Listed below are 8 films with (010) faces with their minimum direct gap, electron affinity and ionisation energy, as computed with LDA in GPAW. Structural relaxation preceded these calculations and was performed with r2SCAN.

```
crystal         crystal structure    film  minimum direct gap (eV)  electron affinity (eV)  ionisation energy (eV)
TlBS3(010)                 P2_1/c   5.9 Å                    2.328                     2.8                    4.79
AlIn2As3(010)                Imm2  12.6 Å                    0.752                     4.4                    5.13
AlGa4As5(010)                  Cm   6.0 Å                    0.743                     4.9                    5.25
Al2GaAs2P(010)               Imm2  11.9 Å                    1.556                     4.4                    5.44
Ga4InP5(010)                   Cm   5.8 Å                    0.780                     5.1                    5.59
BiSeI(010)                   Pnma   4.2 Å                    1.954                     4.3                    6.28
MgZn2CdS4(010)                 Cm   5.9 Å                    2.416                     4.0                    6.42
PbCl2(010)                   Pnma   9.0 Å                    3.352                     4.0                    7.30
```

- Ga4InP5(010) has the largest electron affinity in the table, 5.1 eV. The smallest value, 2.8 eV, belongs to TlBS3(010).
- A larger electron affinity tends to accompany a smaller minimum direct gap, though not in every case.
- PbCl2(010) and TlBS3(010) are one exception. PbCl2(010) has the larger electron affinity of the two, 4.0 eV compared with 2.8 eV, while its minimum direct gap, 3.352 eV, is larger than that of TlBS3(010), 2.328 eV.
- Among the crystals, the 3 that contain gallium average 4.8 eV in electron affinity, against 3.9 eV for the remainder.